In this section we look at 14 crystals that contain sulfur, whose density of states near the Fermi level, volume per atom and band gap were calculated with PBEsol in VASP and are given in the table below.

| crystal | structure | DOS within 0.2 eV of the Fermi level (states/eV per atom) | volume per atom (Å³) | band gap (eV) |
|---|---|---|---|---|
| LiSbS2 | Pmmm | 0.377 | 21.973 | 0.0 |
| CaTi2PbS6 | P4/mmm | 0.293 | 20.635 | 0.0 |
| La2TiPtS6 | Fm-3m | 0.412 | 20.516 | 0.0 |
| ZrHf5S2 | C2 | 0.629 | 20.262 | 0.0 |
| Ti3Pb2S2 | R-3m | 0.799 | 20.105 | 0.0 |
| Cu2TeS | P3m1 | 0.693 | 20.095 | 0.0 |
| Zr2SeS | Imm2 | 0.103 | 18.390 | 0.0 |
| LaNiPS | P4/nmm | 0.671 | 18.104 | 0.0 |
| Mg2ZnGeS4 | P4mm | 0.051 | 17.439 | 0.0 |
| NiS | zinc blende | 0.956 | 15.312 | 0.0 |
| Hf2Ni3S2 | R-3m | 0.670 | 14.132 | 0.0 |
| Ag3H2S | Immm | 0.133 | 13.514 | 0.0 |
| Nb2SN | P6_3/mmc | 0.684 | 13.190 | 0.0 |
| AlCuSO | R3m | 0.117 | 12.276 | 0.0 |

In the table, LiSbS2 has the largest volume per atom and AlCuSO the smallest, with values of 21.973 Å³ and 12.276 Å³ respectively. For these crystals, knowing the density of states near the Fermi level tells us little about the volume per atom, since the two are not clearly related here. Among the crystals, 3 contain titanium. Their volume per atom averages 20.419 Å³, and that of the others averages 16.790 Å³. With 0.693 states/eV per atom and 0.684 states/eV per atom, Cu2TeS and Nb2SN hardly differ in density of states near the Fermi level, and yet the volume per atom of Cu2TeS, 20.095 Å³, is clearly distinct from that of Nb2SN, 13.190 Å³.